We calculated the formation energy, minimum direct gap and volume per atom of 7 crystals of space group R-3m with LDA in GPAW 26.7.0. The table reports the results.

\begin{tabular}{lrrr}
\hline
crystal & formation energy (eV/atom) & minimum direct gap (eV) & volume per atom (Å³) \\
\hline
Sr2PI & -1.621 & 1.399 & 32.13 \\
Ca2PI & -1.620 & 1.627 & 27.48 \\
CsLaS2 & -2.010 & 2.347 & 30.58 \\
RbScS2 & -1.910 & 2.358 & 22.64 \\
CsYS2 & -2.036 & 2.373 & 27.02 \\
RbLuS2 & -1.977 & 2.728 & 24.31 \\
LuOF & -4.117 & 5.152 & 11.81 \\
\hline
\end{tabular}

The volume per atom mostly falls as the minimum direct gap rises. CsLaS2 and Ca2PI form an exception. The minimum direct gap of CsLaS2 (2.347 eV) is larger than that of Ca2PI (1.627 eV). Even so, the volume per atom of CsLaS2 (30.58 Å³) is larger than that of Ca2PI (27.48 Å³). At 32.13 Å³, the volume per atom of Sr2PI is the largest in the table. At the other end stands LuOF, with 11.81 Å³. The volumes from LDA usually fall slightly below the measured values. This makes the calculated densities slightly too high.